For 7 crystals of space group P-43m, we calculated the band gaps with PBEsol in SIESTA, and the results are collected below. The crystal structures were relaxed beforehand with r2SCAN. No calculation is needed for the mean atomic mass, which is fixed by the chemical formula.

```
crystal      band gap (eV)  mean atomic mass (u)
Cu3SbS4               0.00                  55.1
Cu3AsS4               0.00                  49.2
Zn3As2P4              0.00                  52.2
Sc4Au4GeSn3           0.17                 116.4
Sc4Au4Ge3Sn           0.25                 108.7
Si7Ge                 0.29                  33.7
ZrTi3Co4Sb4           1.04                  79.8
```

Knowing the band gap of a crystal in this table tells one little about its mean atomic mass.